### Calculated density and volume per atom for crystals with the hcp structure

In this experiment 6 crystals with the hcp structure were calculated with PBEsol+D3(BJ) in Quantum ESPRESSO, and their density and volume per atom are set out below.

| crystal | density (g/cm³) | volume per atom (Å³) |
|---|---|---|
| Ag | 11.1 | 16.1 |
| V | 6.6 | 12.9 |
| Co | 9.6 | 10.2 |
| Rh | 12.8 | 13.3 |
| In | 7.8 | 24.3 |
| Ir | 23.0 | 13.9 |

Whether the volume per atom is high or low tells little about the density of these crystals. For each crystal the density follows from the mean atomic mass divided by the volume per atom, the former in u and the latter in Å³. The factor 1.6605 converts this to g/cm³.